Maximum shift of a host atom and outward shift of the neighbours of point defects in crystals that contain zirconium from calculation

In the following table you will find 11 point defects in crystals that contain zirconium together with their maximum shift of a host atom and outward shift of the neighbours. All of these numbers were calculated with EAM in LAMMPS 22 Jul 2025.

```
crystal  crystal structure                                                                 defect  max. shift of a host atom (Å)  mean outward shift of neighbours (Å)
Zr4CoAu               I422                                    Co-on-Au antisite, cell of 24 atoms                           0.12                                  −0.1
ZrNi3             P6_3/mmc                                    Zr-on-Ni antisite, cell of 24 atoms                           0.17                                   0.1
ZrCu4Ag              F-43m                                    Zr-on-Cu antisite, cell of 24 atoms                           0.10                                   0.1
ZrW2           cubic Laves                                     W-on-Zr antisite, cell of 24 atoms                           0.03                                   0.0
ZrFe2          cubic Laves                                           Fe vacancy, cell of 23 atoms                           0.06                                  −0.1
Zr2Ni               I4/mcm                                           Ni vacancy, cell of 23 atoms                           0.04                                   0.0
ZrTi2               P6/mmm                                    Ti-on-Zr antisite, cell of 36 atoms                           0.03                                   0.0
ZrNi5                F-43m                            Ni vacancy (16-fold site), cell of 23 atoms                           0.01                                   0.0
ZrMo2             I4_1/amd  Zr vacancy, −0.8% biaxial strain in the (001) plane, cell of 23 atoms                           0.03                                   0.0
ZrNi2          cubic Laves                                           Ni vacancy, cell of 23 atoms                           0.10                                  −0.1
ZrCo2          cubic Laves                                    Co-on-Zr antisite, cell of 24 atoms                           0.11                                   0.0
```

As far as this table goes, the maximum shift of a host atom does not follow the outward shift of the neighbours in any recognisable way. The largest maximum shift of a host atom in the table belongs to the Zr-on-Ni antisite in ZrNi3, at 0.17 Å, and the smallest to the Ni vacancy in ZrNi5, at 0.01 Å.